Table of volume per atom and density for crystals that contain mercury

The values below are volume per atom and density of 6 crystals that contain mercury, computed with MS0 as implemented in VASP. The mean atomic mass requires no calculation beyond the formula itself.

```
crystal,volume per atom (Å³),mean atomic mass (u),density (g/cm³)
TlAgHg2Te4 (I-42m),34.2,152.98,7.4
InAgHg2Te4 (I-42m),33.8,141.78,7.0
HgSe (zinc blende),29.2,139.78,7.9
Hg4Se3S (P-43m),28.4,133.92,7.8
Zn2Hg2TeS3 (P3m1),24.7,94.47,6.3
Zn2HgS3 (R3m),21.7,71.25,5.4
```

Without exception, each crystal holds the same place in the order by volume per atom as in the order by mean atomic mass. The volume per atom ranges from 21.7 Å³ for Zn2HgS3 to 34.2 Å³ for TlAgHg2Te4. A mean volume per atom of 24.9 Å³ holds for the 3 crystals that contain sulfur, and a mean of 32.4 Å³ for all others.

The results say nothing about whether all of these crystals can be made, and some of them exist only on paper.